Change in volume per atom and density of states near the Fermi level of point defects in crystals that contain titanium

This page lists the change in volume per atom and density of states near the Fermi level of 10 point defects in crystals that contain titanium. I calculated all values with HSE06 in the unnamed plane-wave code.

```
crystal  crystal structure                      defect  change in volume (%)  DOS within 0.4 eV of the Fermi level (states/eV per atom)
Ti                     hcp                    5.56% Ga                  -1.2                                                      0.654
TiTaAl2             P4/mmm  Zn-doped, cell of 32 atoms                  -0.1                                                      0.443
Ti2Sn             P6_3/mmc                    6.25% Sb                  -0.1                                                      0.545
TiAu                P4/nmm                      25% Ag                   0.1                                                      0.398
TiAg                P4/nmm  In-doped, cell of 32 atoms                   0.6                                                      0.358
Ti2GaN            P6_3/mmc                     12.5% C                   0.7                                                      0.308
Ti2Rh               I4/mmm                      10% Nb                   1.0                                                      0.337
Ti8C5                 R-3m                    3.12% Zr                   1.1                                                      0.333
TiN              rock salt  Pd-doped, cell of 54 atoms                   1.2                                                      0.257
TiC              rock salt  Si-doped, cell of 54 atoms                   2.0                                                      0.106
```

Of all entries, Si-doped TiC has the largest change in volume per atom, at 2.0 %, and Ti with 5.56% Ga has the smallest, at -1.2 %. I see a general tendency for a higher density of states near the Fermi level to go with a smaller change in volume per atom. Ti2Rh with 10% Nb does not fit the trend. Compared with Ti2GaN with 12.5% C, its density of states near the Fermi level is higher (0.337 states/eV per atom against 0.308 states/eV per atom), while its change in volume per atom is larger (1.0 % against 0.7 %).